# Results on ionisation energy, minimum direct gap and effective electron mass for single layers

This report covers 8 single layers. Their ionisation energy, minimum direct gap and effective electron mass were obtained from PBE calculations carried out in CP2K and are given in the following table. Structural relaxation had been carried out in advance with PBEsol, and the resulting geometries were used as given.

| crystal | ionisation energy (eV) | minimum direct gap (eV) | electron mass (mₑ) |
|---|---|---|---|
| InCl3 | 8.19 | 4.0 | 0.771 |
| BiCl3 | 7.84 | 3.4 | 0.741 |
| SbCl3 | 7.27 | 2.8 | 0.727 |
| AsCl3 | 7.34 | 3.2 | 0.678 |
| Sb4Se5S | 5.39 | 0.9 | 0.124 |
| Bi4Se5S | 5.98 | 1.3 | 0.122 |
| As4Se5S | 5.31 | 1.1 | 0.109 |
| BiSbTe3 | 5.13 | 1.1 | 0.096 |

The effective electron mass ranges from 0.096 mₑ for BiSbTe3 to 0.771 mₑ for InCl3. The table shows a tendency for effective electron mass and ionisation energy to increase together, though not without exceptions.

This does not hold for SbCl3 and AsCl3. The effective electron mass is 0.727 mₑ for SbCl3 and 0.678 mₑ for AsCl3, while the ionisation energy is 7.27 eV and 7.34 eV, so the ionisation energy of SbCl3 is lower. The 4 crystals that contain chlorine have a mean effective electron mass of 0.729 mₑ, compared with 0.113 mₑ for the others.